Here we report calculated surface energy and mean nearest-neighbour distance for 17 films that contain scandium. All values come from PBE calculations run in GPAW 26.7.0.

| crystal | crystal structure | film | surface energy (J/m²) | mean nearest-neighbour distance (Å) |
|---|---|---|---|---|
| Sc2AlInN4(010) | C2/m | 4.8 Å | 2.255 | 2.033 |
| ScAlN2(110) | P4/mmm | 4.3 Å | 1.045 | 2.055 |
| Sc2InN3(110) | I4/mmm | 9.2 Å | 0.951 | 2.215 |
| ScAl2P3(11-20) | P-6m2 | 3.6 Å | 0.588 | 2.416 |
| ScVSi2(100) | Pmn2_1 | 7.2 Å | 1.683 | 2.483 |
| ScInS3(10-10) | P6_3/mmc | 7.2 Å | 0.332 | 2.485 |
| ScNbSi2(010) | Pmn2_1 | 6.9 Å | 1.796 | 2.493 |
| ScTaGe4(110) | F222 | 4.5 Å | 1.013 | 2.575 |
| ScVGe4(110) | F222 | 4.4 Å | 0.893 | 2.605 |
| ScTaGa2Si2(100) | C2 | 4.5 Å | 1.175 | 2.623 |
| ScAuGe(11-20) | P6_3mc | 8.7 Å | 1.235 | 2.631 |
| ScZnAlPd(110) | F-43m | 6.8 Å | 1.175 | 2.673 |
| ScTaPd2Sn2(11-20) | R3m | 6.7 Å | 1.597 | 2.676 |
| ScAuSn(110) | half-Heusler | 9.2 Å | 1.241 | 2.770 |
| NaScPd2(110) | P4/mmm | 9.1 Å | 0.839 | 2.792 |
| ScAg(110) | CsCl type | 9.7 Å | 1.123 | 2.882 |
| ScSb(001) | rock salt | 5.9 Å | 0.507 | 2.915 |

Knowing the mean nearest-neighbour distance of a crystal in this set says little about its surface energy. The mean surface energy is 1.551 J/m² among the 3 entries that contain silicon and 1.057 J/m² among those that do not.

ScInS3(10-10) (2.485 Å) and ScNbSi2(010) (2.493 Å) match closely in mean nearest-neighbour distance. Their surface energy, however, is 0.332 J/m² and 1.796 J/m², respectively. Sc2AlInN4(010) has the highest surface energy in the table, at 2.255 J/m², and ScInS3(10-10) has the lowest surface energy, at 0.332 J/m².